### Progress table: energy above the bulk, mean nearest-neighbour distance, effective hole mass and in-plane Young's modulus of single layers

Below are the energy above the bulk, mean nearest-neighbour distance, effective hole mass and in-plane Young's modulus for 10 single layers. I obtained every value from LDA calculations run in CP2K.

| crystal | energy above the bulk (J/m²) | mean nearest-neighbour distance (Å) | hole mass (mₑ) | in-plane Young's modulus (N/m) |
|---|---|---|---|---|
| SnO2 | 0.31 | 2.08 | 3.43 | 128.0 |
| SnSb2Te4 | 0.31 | 3.02 | 0.13 | 84.7 |
| SnSe2 | 0.22 | 2.69 | 0.32 | 67.2 |
| InS | 0.18 | 2.50 | 2.62 | 60.6 |
| GaS | 0.17 | 2.32 | 2.38 | 90.3 |
| Ga2TeSe | 0.17 | 2.48 | 0.18 | 68.7 |
| AlSe | 0.16 | 2.43 | 0.74 | 33.2 |
| GaInSe2 | 0.16 | 2.53 | 0.32 | 63.3 |
| GaSe | 0.15 | 2.42 | 3.14 | 77.2 |
| GeTe | 0.13 | 2.69 | 0.09 | 52.2 |

As far as I can see, the mean nearest-neighbour distance tends to run against the effective hole mass: where the effective hole mass is larger, the mean nearest-neighbour distance is usually smaller. The trend fails for InS and AlSe. InS leads in effective hole mass, 2.62 mₑ to 0.74 mₑ, and yet its mean nearest-neighbour distance of 2.50 Å is larger than the 2.43 Å of AlSe.